For 9 crystals of space group R3, the minimum direct gap and formation energy given below were calculated with LDA in CP2K 2026.2. The mean atomic mass requires no calculation, since the formula alone fixes it.

```
crystal     mean atomic mass (u)  minimum direct gap (eV)  formation energy (eV/atom)
Mg5ZnO6                       24                    2.664                     -2.5436
ScGaIn2O6                     44                    2.591                     -2.3832
ScIn3O6                       49                    2.329                     -2.3160
ZnCdSn2O6                     51                    1.333                     -1.6540
Mg5ZnS6                       32                    2.856                     -1.3455
Mg5ZnSe6                      55                    2.114                     -1.0818
Al2GaInSe6                    71                    0.346                     -0.6324
Si13Sn                        35                    1.383                      0.0301
ZrSi5Ge2C4                    35                    0.901                      0.0606
```

The minimum direct gap broadly decreases as the formation energy increases across the table. Mg5ZnS6 is an exception: its formation energy is higher than that of ScGaIn2O6 (-1.3455 eV/atom against -2.3832 eV/atom), yet its minimum direct gap is larger (2.856 eV against 2.591 eV). A further exception is Mg5ZnSe6, which has a higher formation energy than ZnCdSn2O6 (-1.0818 eV/atom against -1.6540 eV/atom) but a larger minimum direct gap (2.114 eV against 1.333 eV). No crystal in the table exceeds ZrSi5Ge2C4 in formation energy, at 0.0606 eV/atom, and none falls below Mg5ZnO6, at -2.5436 eV/atom. The 4 crystals that contain oxygen have a mean formation energy of -2.2242 eV/atom, the others one of -0.5938 eV/atom.